This screening covered 10 crystals of space group Imma. Their longitudinal speed of sound and formation energy were computed with MACE-MPA-0 in MACE and are collected in the table.

<table>
<tr><th>crystal</th><th>longitudinal speed of sound (km/s)</th><th>formation energy (eV/atom)</th></tr>
<tr><td>YNiCu</td><td>4.39</td><td>-0.2766</td></tr>
<tr><td>YCoCu</td><td>4.44</td><td>-0.1476</td></tr>
<tr><td>HfFeNi</td><td>4.72</td><td>-0.3799</td></tr>
<tr><td>ScHfAlGa</td><td>4.87</td><td>-0.4235</td></tr>
<tr><td>HfVMn</td><td>5.17</td><td>-0.2728</td></tr>
<tr><td>TaAlCu</td><td>5.59</td><td>-0.2879</td></tr>
<tr><td>ZnCdSb2O7</td><td>6.29</td><td>-1.4944</td></tr>
<tr><td>La2HfTiO7</td><td>6.56</td><td>-3.6138</td></tr>
<tr><td>MgSi2O4</td><td>6.98</td><td>-2.3730</td></tr>
<tr><td>MgScGaO4</td><td>7.74</td><td>-2.8288</td></tr>
</table>

Crystals with a higher formation energy tend to have a lower longitudinal speed of sound, though not without exceptions. The trend has exceptions. HfVMn has a higher formation energy than HfFeNi (-0.2728 eV/atom against -0.3799 eV/atom), yet its longitudinal speed of sound, 5.17 km/s, is higher than that of HfFeNi, 4.72 km/s. Of all the crystals in the table, MgScGaO4 has the highest longitudinal speed of sound (7.74 km/s) and YNiCu has the lowest longitudinal speed of sound (4.39 km/s).